A table of volume per atom, Young's modulus and density for crystals of space group Immm

We calculated the volume per atom, Young's modulus and density of 8 crystals of space group Immm with HSE06, using the unnamed code, and collect the results here.

| crystal | volume per atom (Å³) | Young's modulus (GPa) | density (g/cm³) |
|---|---|---|---|
| Mg3Te2Se | 24.18 | 89 | 4.66 |
| Y2TaAs3O | 21.14 | 129 | 6.73 |
| Y2TaP3O | 19.68 | 150 | 5.64 |
| La2TaN3O | 14.72 | 266 | 8.33 |
| Ni2Mo | 11.88 | 287 | 9.94 |
| VPt2 | 14.23 | 320 | 17.16 |
| Nb2CoSi2 | 13.85 | 360 | 7.22 |
| Ti2VC3 | 9.49 | 542 | 5.33 |

As a rule, the volume per atom is smaller where the Young's modulus is higher, with some exceptions. The trend does not hold for VPt2 and Ni2Mo. With 320 GPa against 287 GPa, VPt2 has the higher Young's modulus, and still its volume per atom, at 14.23 Å³, is larger than that of Ni2Mo, at 11.88 Å³. In this table, Ti2VC3 has the highest Young's modulus, at 542 GPa, and Mg3Te2Se the lowest, at 89 GPa.